# Table of defect formation energy and maximum shift of a host atom for point defects in crystals that contain gold

Defect formation energy and maximum shift of a host atom, calculated with PET-MAD-S 1.6 in UPET, for 11 point defects in crystals that contain gold. Values are below.

| crystal | crystal structure | defect | defect formation energy (eV) | max. shift of a host atom (Å) |
|---|---|---|---|---|
| Cs4Au6S5 | P31m | S vacancy (3-fold site), cell of 29 atoms | 1.9 | 0.516 |
| TlAuP2 | R3m | Au-on-P antisite (next to 1 Au and 3 Tl), cell of 28 atoms | -0.3 | 0.486 |
| CdAuSb | half-Heusler | Sb vacancy, cell of 23 atoms | 0.8 | 0.183 |
| Au | I4/mmm | C interstitial, +1.6% biaxial strain in the (001) plane, cell of 28 atoms | 4.4 | 0.092 |
| Au2PbP2 | Cmcm | Au vacancy (3-fold site), cell of 29 atoms | 0.5 | 0.970 |
| Ga2Au | antifluorite | H interstitial, cell of 25 atoms | 1.0 | 0.282 |
| CuAu6 | R-3m | Au interstitial, cell of 29 atoms | 2.4 | 1.890 |
| AlAuPt10P2 | Pmmm | Pt vacancy (12-fold site), cell of 27 atoms | 1.1 | 0.170 |
| CuAuSn2 | R3 | Cu vacancy (site 1 of 3), cell of 23 atoms | 0.3 | 0.107 |
| Al3CoAu | P3m1 | Al vacancy (9-fold site), cell of 29 atoms | 2.5 | 0.142 |
| BeAu | P2_13 | B interstitial, cell of 33 atoms | 2.0 | 0.241 |

Defect formation energy and maximum shift of a host atom do not follow each other here in any clear way. Defects: neutral. Energies: atoms exchanged with the pure elements.